**Point defects in crystals that contain iodine: substitution energy, change in volume per atom and distance to the site's neighbours**

The following table contains calculated substitution energy, change in volume per atom and distance to the site's neighbours for 9 point defects in crystals that contain iodine. The calculations used PET-OMat-S+D3(BJ) as implemented in UPET 0.3.1.

```
crystal,crystal structure,defect,substitution energy (eV),change in volume (%),mean distance to neighbours (Å)
SnPb2I4Br2,P3m1,"Cl-doped, cell of 36 atoms",-0.32,-0.5,2.93
KIF4,I4/mcm,"Se-doped, cell of 24 atoms",0.54,-2.2,1.94
AgI,wurtzite,"Se-doped, cell of 36 atoms",1.13,-1.6,2.53
YIO,P4/nmm,"Se-doped, cell of 24 atoms",1.56,-1.0,3.67
SbSeI,Pnma,"As-doped, cell of 24 atoms",1.06,-0.8,2.72
BeI2,Ibam,"Cu-doped, cell of 30 atoms",1.52,-0.7,2.59
PbI2,P6_3mc,"Cu-doped, cell of 24 atoms",2.29,-3.6,2.94
Cu3AgI4,P-43m,"Zn-doped, cell of 32 atoms",0.54,-0.2,2.65
BiSbS2I2,Pmc2_1,"Pb-doped, cell of 24 atoms",0.02,0.1,2.85
```

The change in volume per atom is largest for Pb-doped BiSbS2I2, at 0.1 %, and smallest for Cu-doped PbI2, at -3.6 %. A larger change in volume per atom tends to accompany a lower substitution energy, though not in every case. Although Cu-doped BeI2 has a larger change in volume per atom than Se-doped KIF4 (-0.7 % and -2.2 %), its substitution energy of 1.52 eV is higher than the 0.54 eV of Se-doped KIF4.

The pure elements serve as the reference for exchanged atoms in the defect energies, all defects being neutral.